We calculated the density of states near the Fermi level and outward shift of the neighbours of 8 point defects in crystals that contain tin. The method was PBE+D3(BJ). The calculations ran in VASP 6.6.1.

\begin{tabular}{lrrrr}
\hline
crystal & crystal structure & defect & DOS within 0.4 eV of the Fermi level (states/eV per atom) & mean outward shift of neighbours (Å) \\
\hline
GeSnSe4 & P2/m & Ge-on-Sn antisite, +1.5\% biaxial strain in the (100) plane, cell of 24 atoms & 0.29 & -0.11 \\
TiSn3S8 & Pm & Sn vacancy (site 3 of 3), cell of 23 atoms & 0.08 & -0.03 \\
CuSnO2 & P4mm & Sn-on-Cu antisite, cell of 32 atoms & 0.34 & 0.00 \\
CuSn3O4 & P4mm & Cu vacancy, cell of 31 atoms & 0.23 & 0.05 \\
TaSnSe4 & P-3m1 & Sn-on-Se antisite (next to 3 Ta), cell of 24 atoms & 0.42 & 0.07 \\
TaSnS4 & P2/m & Sn-on-Ta antisite, cell of 24 atoms & 0.26 & 0.11 \\
PtSnSe3S & P3m1 & Sn-on-Pt antisite, cell of 24 atoms & 0.16 & 0.17 \\
SnO & P4/nmm & Sn vacancy, cell of 31 atoms & 0.12 & 0.19 \\
\hline
\end{tabular}

For these crystals, knowing the outward shift of the neighbours does not help to guess the density of states near the Fermi level. The outward shift of the neighbours ranges from −0.11 Å for the Ge-on-Sn antisite in GeSnSe4 to 0.19 Å for the Sn vacancy in SnO.